## Calculated maximum atomic spin moment, degree of spin polarisation near the Fermi level and density of states near the Fermi level for crystals that contain nickel

For 12 crystals that contain nickel, the maximum atomic spin moment, degree of spin polarisation near the Fermi level and density of states near the Fermi level were calculated with PBE using FLEUR MaX-R8.1, and the results are collected in the table below. The geometries used here are not relaxed with the same method as the properties. They come from an earlier relaxation with PBEsol.

<table>
<tr><th>crystal</th><th>structure</th><th>max. spin moment of an atom (μB)</th><th>degree of spin polarisation (%)</th><th>DOS within 0.2 eV of the Fermi level (states/eV per atom)</th></tr>
<tr><td>MnInNiPt</td><td>F-43m</td><td>3.69</td><td>29.3</td><td>0.590</td></tr>
<tr><td>Fe3CoNiPt</td><td>P4mm</td><td>2.78</td><td>62.5</td><td>0.922</td></tr>
<tr><td>Fe4Co5Ni</td><td>Cmmm</td><td>2.59</td><td>62.6</td><td>0.928</td></tr>
<tr><td>Fe5Co4Ni</td><td>Cmmm</td><td>2.76</td><td>69.4</td><td>0.941</td></tr>
<tr><td>Co2NiAg</td><td>Pmm2</td><td>1.76</td><td>69.4</td><td>1.122</td></tr>
<tr><td>FeNi3</td><td>P4/mmm</td><td>2.58</td><td>66.5</td><td>1.189</td></tr>
<tr><td>MnCoNi5Pt</td><td>Pmmm</td><td>3.08</td><td>31.4</td><td>1.280</td></tr>
<tr><td>MnNi5CuPt</td><td>Pmmm</td><td>3.18</td><td>29.9</td><td>1.329</td></tr>
<tr><td>Co2Ni4PdPt</td><td>Pmmm</td><td>1.83</td><td>76.5</td><td>1.415</td></tr>
<tr><td>CoNi2Pd3</td><td>Amm2</td><td>2.04</td><td>78.7</td><td>1.444</td></tr>
<tr><td>Co2Ni3Ru3</td><td>P-4m2</td><td>1.28</td><td>20.0</td><td>1.466</td></tr>
<tr><td>Ni3Pd</td><td>Cmmm</td><td>0.76</td><td>78.9</td><td>1.583</td></tr>
</table>

The density of states near the Fermi level ranges from 0.590 states/eV per atom for MnInNiPt up to 1.583 states/eV per atom for Ni3Pd. There is a general tendency for the density of states near the Fermi level to be lower where the maximum atomic spin moment is larger, although the pattern is not strict. MnNi5CuPt and Fe4Co5Ni illustrate an exception: the maximum atomic spin moment of MnNi5CuPt (3.18 μB) is larger than that of Fe4Co5Ni (2.59 μB), but the density of states near the Fermi level of MnNi5CuPt (1.329 states/eV per atom) is higher than that of Fe4Co5Ni (0.928 states/eV per atom). Among the crystals that contain palladium, 3 in all, the mean density of states near the Fermi level comes to 1.481 states/eV per atom, whereas the other entries give a mean of 1.085 states/eV per atom.